Values of outward shift of the neighbours and maximum shift of a host atom for 17 carbon vacancies in crystals that contain carbon are given below. They were calculated with GPAW 26.7.0 at the PBEsol level.

\begin{tabular}{lrrrr}
\hline
crystal & crystal structure & defect & mean outward shift of neighbours (Å) & max. shift of a host atom (Å) \\
\hline
SiGe5C2 & P3m1 & C vacancy (site 2 of 2), cell of 31 atoms & -0.282 & 1.431 \\
Si2GeC & P3m1 & C vacancy, cell of 35 atoms & -0.243 & 1.518 \\
SiGe2C & P3m1 & C vacancy, cell of 35 atoms & -0.241 & 1.491 \\
Si8GeC3 & P3m1 & C vacancy (site 2 of 3), cell of 35 atoms & -0.219 & 1.459 \\
Si4GeSnC4 & P3m1 & C vacancy (site 3 of 4), cell of 29 atoms & -0.173 & 0.834 \\
Ge3C & P3m1 & C vacancy (site 1 of 2), cell of 31 atoms & -0.167 & 0.559 \\
SiGeC & Imm2 & C vacancy (next to 2 Ge and 2 Si), cell of 29 atoms & -0.153 & 0.290 \\
Si6GeSn2C7 & P3m1 & C vacancy (site 7 of 7), cell of 47 atoms & -0.065 & 0.392 \\
SiSn3C4 & P-43m & C vacancy, cell of 31 atoms & -0.051 & 0.135 \\
GeSiC2 & P3m1 & C vacancy (next to 4 Ge), cell of 31 atoms & -0.032 & 0.061 \\
Si7SnC8 & Cm & C vacancy (site 8 of 8), cell of 31 atoms & -0.011 & 0.516 \\
Ta3WC2 & P3m1 & C vacancy (next to 3 Ta and 3 W), cell of 23 atoms & 0.002 & 0.041 \\
Al4C3 & R-3m & C vacancy (6-fold site), cell of 27 atoms & 0.010 & 0.038 \\
WMoC2 & Pmm2 & C vacancy (next to 4 Mo and 2 W), cell of 31 atoms & 0.016 & 0.028 \\
SiC3 & R3m & C vacancy (next to 3 C and 1 Si), −0.75\% biaxial strain in the (0001) plane, cell of 27 atoms & 0.099 & 0.377 \\
Al2TeC & R3m & C vacancy, cell of 27 atoms & 0.125 & 0.715 \\
SiC & Amm2 & C vacancy (next to 2 C), +3\% biaxial strain in the (001) plane, cell of 31 atoms & 0.221 & 0.258 \\
\hline
\end{tabular}

The C vacancy in Si2GeC has the largest maximum shift of a host atom in the table, at 1.518 Å. The C vacancy in WMoC2 has the smallest, at 0.028 Å. A larger outward shift of the neighbours tends to go with a smaller maximum shift of a host atom. This is a tendency, not a strict rule. Compare the C vacancy in Al2TeC with the C vacancy in SiSn3C4. The outward shift of the neighbours is 0.125 Å for the C vacancy in Al2TeC and −0.051 Å for the C vacancy in SiSn3C4. The maximum shift of a host atom is 0.715 Å for the C vacancy in Al2TeC and 0.135 Å for the C vacancy in SiSn3C4, so the C vacancy in Al2TeC has the larger maximum shift of a host atom despite its larger outward shift of the neighbours. The same happens for the C vacancy in SiC3 and the C vacancy in GeSiC2. Of the two, the C vacancy in SiC3 has the larger outward shift of the neighbours (0.099 Å vs. −0.032 Å). Its maximum shift of a host atom is still larger (0.377 Å vs. 0.061 Å). Of the crystals listed, 9 contain germanium. Their mean maximum shift of a host atom is 0.893 Å, against 0.264 Å for the others.